The table lists outward shift of the neighbours, defect formation energy, maximum gap near the Fermi level and maximum shift of a host atom for 12 point defects in crystals that contain molybdenum, calculated with PBE+D3(BJ) in VASP 6.6.1.

| crystal | crystal structure | defect | mean outward shift of neighbours (Å) | defect formation energy (eV) | max. gap near the Fermi level (eV) | max. shift of a host atom (Å) |
|---|---|---|---|---|---|---|
| W2Mo2SeS7 | Pm | W-on-Mo antisite (next to 5 S and 1 Se), cell of 24 atoms | 0.002 | 0.23 | 0.793 | 0.006 |
| WMo3Se2S6 | P3m1 | Se-on-S antisite (site 4 of 6), cell of 36 atoms | 0.037 | 0.59 | 0.407 | 0.044 |
| W3MoSe5S3 | P3m1 | Se vacancy (site 5 of 5), cell of 35 atoms | -0.059 | 2.98 | 0.276 | 0.068 |
| W3MoSeS7 | P3m1 | Se vacancy, cell of 47 atoms | -0.066 | 2.67 | 0.500 | 0.082 |
| WMoSe4 | Pmma | Mo-on-W antisite, cell of 24 atoms | -0.003 | -0.37 | 0.768 | 0.005 |
| Mo2Se3S | P3m1 | Se-on-S antisite, cell of 24 atoms | 0.028 | 0.45 | 0.677 | 0.028 |
| WMo3Se4S4 | P3m1 | S vacancy (site 1 of 4), cell of 35 atoms | -0.042 | 3.59 | 0.494 | 0.043 |
| Mo2SeS3 | Pmn2_1 | S vacancy (site 2 of 3), cell of 23 atoms | -0.024 | 3.41 | 0.310 | 0.050 |
| Mo2TeSeS2 | P3m1 | Te-on-Mo antisite (next to 6 S), cell of 24 atoms | 0.132 | 5.14 | 0.320 | 0.142 |
| MoSeS | P-6m2 | Se-on-Mo antisite (next to 6 S), cell of 24 atoms | 0.084 | 5.77 | 0.366 | 0.126 |
| W3MoS8 | Pmm2 | Mo-on-W antisite (site 1 of 3), cell of 24 atoms | -0.002 | -0.17 | 0.819 | 0.005 |
| Mo4Se3S5 | P3m1 | Se-on-S antisite (site 4 of 5), cell of 36 atoms | 0.040 | 0.47 | 0.584 | 0.046 |

The largest outward shift of the neighbours in the table belongs to the Te-on-Mo antisite in Mo2TeSeS2 (0.132 Å), the smallest outward shift of the neighbours to the Se vacancy in W3MoSeS7 (-0.066 Å). The data give no consistent trend of maximum shift of a host atom with outward shift of the neighbours. Splitting the table into the 7 crystals that contain tungsten and the rest gives a mean outward shift of the neighbours of -0.019 Å for the first group and 0.052 Å for the second.

The defects are neutral. Their energies refer to atoms exchanged with the pure elements.